### Formation energy, minimum direct gap and effective electron mass of crystals that contain sulfur

For this table we took 13 crystals that contain sulfur and ran PBE calculations in SIESTA 5.4.2 to get their formation energy, minimum direct gap and effective electron mass. Mean atomic mass was taken straight from the formula rather than from the calculations.

```
crystal    structure  formation energy (eV/atom)  minimum direct gap (eV)  electron mass (mₑ)  mean atomic mass (u)
Zn5TeSe3S       Imm2                      −0.633                     1.13                0.10                    72
MgCd3SeS3         Pm                      −0.848                     1.35                0.15                    67
Mg4CdS5          R3m                      −1.294                     2.37                0.24                    37
NaNbSO2       P4/mmm                      −1.986                     0.86                0.25                    36
NaLiS       P6_3/mmc                      −1.221                     3.03                0.29                    21
BaHgS2          R-3m                      −1.222                     2.74                0.39                   101
SrS        rock salt                      −2.338                     3.07                0.40                    60
ZnAl2S4       spinel                      −1.077                     2.51                0.41                    35
Ba2Hf2SO5       Pmmm                      −3.072                     2.35                0.42                    74
Ba2Ti2SO5       Pmm2                      −2.861                     1.74                0.57                    48
HfSO5           Pnma                      −2.152                     4.06                0.92                    42
BaLa3As3S      P-6m2                      −1.469                     1.16                1.04                   101
Sc2SO2        I4/mmm                      −3.062                     2.25                4.91                    31
```

- The largest effective electron mass in the table belonged to Sc2SO2 (4.91 mₑ), and the smallest effective electron mass belonged to Zn5TeSe3S (0.10 mₑ).
- There was a rough trend the other way round: a higher formation energy tended to come with a smaller effective electron mass.
- ZnAl2S4 and NaNbSO2 were among the cases that broke the trend. With −1.077 eV/atom, ZnAl2S4 had a formation energy that was higher than the −1.986 eV/atom of NaNbSO2, and still its effective electron mass of 0.41 mₑ was larger than the 0.25 mₑ of NaNbSO2.
- Likewise, when we put BaLa3As3S next to SrS, BaLa3As3S had the higher formation energy at −1.469 eV/atom compared with −2.338 eV/atom, but for effective electron mass it was the other way round from what the trend suggested, with 1.04 mₑ for BaLa3As3S being larger than 0.40 mₑ for SrS.

Whether each of these crystals can be made was not something these calculations could answer, and some of them exist only on paper.